### Table: band gap and effective electron mass for crystals of space group P1

The table below lists the band gap and effective electron mass of 8 crystals of space group P1, all calculated with r2SCAN in GPAW 26.7.0.

```json
[
  {"crystal": "AlAgTeS", "band gap (eV)": 1.53, "electron mass (mₑ)": 0.21},
  {"crystal": "SiGe3N4O2", "band gap (eV)": 3.86, "electron mass (mₑ)": 0.37},
  {"crystal": "Rb8SiGeO8", "band gap (eV)": 3.04, "electron mass (mₑ)": 0.43},
  {"crystal": "Cs4Te3Se3", "band gap (eV)": 1.00, "electron mass (mₑ)": 0.48},
  {"crystal": "ZnAg2HgAs2S6", "band gap (eV)": 1.80, "electron mass (mₑ)": 0.56},
  {"crystal": "Rb3KSn2I12", "band gap (eV)": 1.01, "electron mass (mₑ)": 0.61},
  {"crystal": "Rb4B4Se5S7", "band gap (eV)": 2.25, "electron mass (mₑ)": 1.31},
  {"crystal": "Mg3Si2Ge2SnN8", "band gap (eV)": 2.19, "electron mass (mₑ)": 1.32}
]
```

We see no clear connection between the band gap and the effective electron mass here. A word of caution: some of these crystals exist only on paper, and calculations of this kind can't tell us which ones can be made.